### Results for crystals that contain rubidium: band gaps

The table below holds the band gaps of 8 crystals that contain rubidium, obtained from HSE06 calculations performed in the unnamed plane-wave code. The crystal structures were relaxed beforehand with PBEsol. Unlike the other columns, the mean atomic mass comes directly from the formula, not from the calculations.

```
crystal,structure,band gap (eV),mean atomic mass (u)
RbCOF3,P2_1/c,8.2,28
RbMgF3,cubic perovskite,9.6,33
RbSeCF3,P2_1/c,4.9,39
RbCdF3,cubic perovskite,5.2,51
CsRbCuBr4,I-4m2,2.0,86
RbGeI3,cubic perovskite,0.5,108
RbInTe2,I4/mcm,1.8,114
RbTlTe,Pnma,1.7,139
```

The band gap spans from 0.5 eV for RbGeI3 to 9.6 eV for RbMgF3. Crystals with a larger band gap tend to have a lower mean atomic mass. RbMgF3 departs from this trend: its band gap of 9.6 eV exceeds the 8.2 eV of RbCOF3, yet its mean atomic mass of 33 u is higher than the 28 u of RbCOF3. Whether each of these crystals can actually be made is not addressed by such calculations. Some are known only as hypothetical structures.